# Crystals of space group P-6, calculated formation energy, lattice parameter a and density

The table lists the formation energy, lattice parameter a and density of 6 crystals of space group P-6, calculated with PET-MAD-S 1.6+D3(BJ) in UPET 0.3.1. Unlike the other columns, the mean atomic mass follows directly from the formula.

```
crystal	formation energy (eV/atom)	a (Å)	density (g/cm³)	mean atomic mass (u)
Zr3Si3N8	-1.33	8.2796	4.178	33.6
BaSr3H6Se12N2	-0.58	8.4181	4.365	57.6
Si3Ge3N8	-0.80	7.7979	4.385	29.6
Ba3SrH6Se12N2	-0.60	8.5343	4.427	61.7
Si3Sn3N8	-0.50	8.1914	5.043	39.5
Hf3Si3N8	-1.39	8.2756	6.540	52.3
```

At 8.5343 Å, the lattice parameter a of Ba3SrH6Se12N2 is the largest in the set. That of Si3Ge3N8, 7.7979 Å, is the smallest. Crystals with a larger lattice parameter a tend to have a higher mean atomic mass. The tendency does not hold for Zr3Si3N8 and Si3Sn3N8. The lattice parameter a of Zr3Si3N8 is larger, 8.2796 Å against 8.1914 Å, but its mean atomic mass, 33.6 u, is lower than that of Si3Sn3N8, 39.5 u. Zr3Si3N8 and Hf3Si3N8 match closely in lattice parameter a (8.2796 Å, 8.2756 Å) but not in mean atomic mass (33.6 u, 52.3 u).